## Data on volumes per atom for crystals of space group Pm-3m

The table below holds the volumes per atom of 9 crystals of space group Pm-3m, obtained from PBEsol+D4 calculations performed in VASP 6.6.1. Mean atomic masses follow from the composition and are not outputs of the calculations.

\begin{tabular}{lrr}
\hline
crystal & mean atomic mass (u) & volume per atom (Å³) \\
\hline
Ga & 69.7 & 18.1 \\
As & 74.9 & 19.0 \\
Au & 197.0 & 19.1 \\
Se & 79.0 & 21.3 \\
Hf & 178.5 & 23.5 \\
Sr3SnO & 79.5 & 26.1 \\
Ce3CoBr3 & 102.7 & 26.7 \\
Sb & 121.8 & 28.2 \\
K & 39.1 & 73.6 \\
\hline
\end{tabular}

Among these crystals, the volume per atom of K is largest, at 73.6 Å³. That of Ga is smallest, at 18.1 Å³. The data give no clear link between the mean atomic mass and the volume per atom.